**Point defects in crystals that contain molybdenum and their computed maximum shift of a host atom, gap between filled and empty levels, outward shift of the neighbours and defect formation energy**

For 8 point defects in crystals that contain molybdenum, the following table gives the maximum shift of a host atom, gap between filled and empty levels, outward shift of the neighbours and defect formation energy. These values come from calculations with r2SCAN, carried out in the unnamed plane-wave code.

```
crystal      crystal structure                                                           defect  max. shift of a host atom (Å)  gap between filled and empty levels (eV)  mean outward shift of neighbours (Å)  defect formation energy (eV)
WMoO6                       Pc                        O vacancy (site 1 of 6), cell of 31 atoms                          0.351                                       0.0                                   0.1                          4.35
WMo2Si6                   C222                                     Mo vacancy, cell of 35 atoms                          0.110                                       0.0                                  −0.1                          3.12
MoO3                      Pnna                       O vacancy (next to 2 Mo), cell of 31 atoms                          0.230                                       0.1                                   0.1                          1.44
W2MoSeS5                     –  S-on-W antisite (next to 5 S and 1 Se), sheet, cell of 27 atoms                          0.129                                       0.4                                   0.1                          6.08
W2MoS6                       –        S vacancy (next to 2 Mo and 1 W), sheet, cell of 26 atoms                          0.069                                       1.0                                   0.0                          3.07
Mo5Te2Se8                    –         Te-on-Se antisite (site 4 of 8), sheet, cell of 30 atoms                          0.073                                       1.4                                   0.0                          0.71
Ba3SrMo4O16                 P1                       O vacancy (site 2 of 16), cell of 23 atoms                          0.252                                       1.6                                   0.1                          5.26
WMoS4                        –                        W-on-Mo antisite, sheet, cell of 36 atoms                          0.006                                       1.7                                   0.0                          0.22
```

Crystals with a larger maximum shift of a host atom tend to have a larger outward shift of the neighbours as well, although this is a tendency rather than a strict rule. Compare the Mo vacancy in WMo2Si6 with the S vacancy in W2MoS6: the Mo vacancy in WMo2Si6 has the larger maximum shift of a host atom, 0.110 Å against 0.069 Å, while its outward shift of the neighbours of −0.1 Å is smaller than the 0.0 Å of the S vacancy in W2MoS6. Of all the crystals in the table, the O vacancy in WMoO6 has the largest maximum shift of a host atom, at 0.351 Å, whereas the W-on-Mo antisite in WMoS4 has the smallest maximum shift of a host atom, at 0.006 Å.

These are neutral defects, and their energies are stated for the exchange of atoms with the pure elements.